## The lattice parameter a and density of crystals of space group P-3m1 that contain silicon

Below are calculated values for 6 crystals of space group P-3m1 that contain silicon. The table gives the lattice parameter a and density, computed with SCAN in GPAW 26.7.0. The mean atomic mass column is not computed. It is fixed by the chemical formula.

```
crystal,mean atomic mass (u),a (Å),density (g/cm³)
SiGe5,65.2,3.9624,4.9
SiGe,50.4,3.9042,3.9
YAl2Si2,39.8,4.1818,3.3
SrAl2Si2,39.6,4.1885,2.9
LiAgSi2B2,32.1,3.4141,4.0
CaAl2Si2,30.0,4.1380,2.4
```

In general, a larger lattice parameter a goes with a lower density. SiGe5 and SiGe break the tendency. With 3.9624 Å, SiGe5 has a larger lattice parameter a than SiGe, which has 3.9042 Å. Yet the density of SiGe5, 4.9 g/cm³, is higher than that of SiGe, 3.9 g/cm³.